Calculations with SevenNet at the SevenNet-l3i5+D3(BJ) level furnish the substitution energy, change in volume per atom and distance to the site's neighbours of the 11 point defects in crystals that contain germanium collected in the following table.

| crystal | crystal structure | defect | substitution energy (eV) | change in volume (%) | mean distance to neighbours (Å) |
|---|---|---|---|---|---|
| GeS2 | P4_2/nmc | Cr-doped, cell of 24 atoms | 0.1 | -1.83 | 2.2051 |
| GeSn3O8 | Immm | Ga-doped, cell of 24 atoms | 1.5 | -1.73 | 2.0214 |
| Si3Ge3N8 | R3 | C-doped, cell of 28 atoms | 2.9 | 1.26 | 1.8265 |
| Ge | P6_3/mmc | Al-doped, cell of 36 atoms | 0.3 | 0.12 | 2.4755 |
| ZrGe3O8 | Immm | Hf-doped, cell of 24 atoms | -5.4 | 3.50 | 2.0578 |
| Y2SiGeO7 | Cm | N-doped, cell of 33 atoms | 5.4 | 0.78 | 1.7412 |
| Ge3N4 | P31c | C-doped, cell of 28 atoms | 2.6 | 0.50 | 1.8659 |
| Si5GeN8 | Pm | Ga-doped, cell of 28 atoms | 3.8 | 2.67 | 1.8743 |
| ZnGeN2 | P3m1 | C-doped, cell of 36 atoms | 3.4 | 0.49 | 1.9528 |
| ZrHfGe2O8 | I-4m2 | Sb-doped, cell of 36 atoms | 2.6 | 2.16 | 1.9103 |
| GeSnO4 | P-42_1m | Bi-doped, cell of 24 atoms | 2.8 | 3.18 | 2.1768 |

Taken as a whole, the table shows the distance to the site's neighbours decreasing as the substitution energy increases, albeit not in every case. The tendency does not hold for C-doped ZnGeN2 and C-doped Ge3N4. Although the substitution energy of C-doped ZnGeN2 is higher (3.4 eV as against 2.6 eV), its distance to the site's neighbours of 1.9528 Å is larger than the 1.8659 Å of C-doped Ge3N4. The extremes of distance to the site's neighbours are found in Al-doped Ge (2.4755 Å) and N-doped Y2SiGeO7 (1.7412 Å). If one separates the 3 crystals that contain silicon from the others, the mean distance to the site's neighbours is 1.8140 Å in the first group and 2.0832 Å in the second. In what follows the defects carry no charge, and the pure elements serve as the reference for atoms added or removed.